### Calculated values: change in volume per atom and distance to the site's neighbours of point defects in crystals that contain tin

We calculated the change in volume per atom and distance to the site's neighbours of 14 point defects in crystals that contain tin with PET-OMat-S in UPET. The table collects the results.

```
crystal     crystal structure                                                               defect  change in volume (%)  mean distance to neighbours (Å)
AuSn                NiAs type                                                               25% Ti                 -4.88                           2.8427
Au5Sn                     R32                                           Cd-doped, cell of 24 atoms                 -0.76                           2.9677
SnC                     I-4m2  Ga-doped, −1.5% biaxial strain in the (001) plane, cell of 32 atoms                 -0.62                           2.0768
SnS                      Pnma                                           Sb-doped, cell of 32 atoms                 -0.37                           2.5477
TiSn3O8                  C222                                                             11.1% Sb                 -0.19                           2.0232
PtSn4                    Ccce                                                               25% Pd                  0.12                           2.8429
AgAuPd4Sn4                 Pm                                                             12.5% Sb                  0.37                           2.9547
Pd3Sn              Cu3Au type                                           Bi-doped, cell of 32 atoms                  0.88                           2.9015
Si7Sn                   P-4m2                                           Al-doped, cell of 32 atoms                  0.98                           2.4459
Si2GeSn                 P-4m2                        25% Mg, +2% biaxial strain in the (001) plane                  1.20                           2.6034
Si3SnO8                  Immm                                                             8.33% Ga                  2.36                           1.9781
Ge3Sn2                     Cm                                                             8.33% Sb                  2.94                           2.8726
HfSn3S8                  R-3m                                           Bi-doped, cell of 48 atoms                  3.68                           2.6209
Mg2InSn                  Cmmm                                                             12.5% Pb                  3.89                           3.3367
```

Mg2InSn with 12.5% Pb has the largest change in volume per atom in the table (3.89 %), and AuSn with 25% Ti has the smallest change in volume per atom (-4.88 %). The data show no clear connection between the change in volume per atom and the distance to the site's neighbours. The mean change in volume per atom is -1.76 % for the 3 crystals that contain gold and 1.35 % for the others.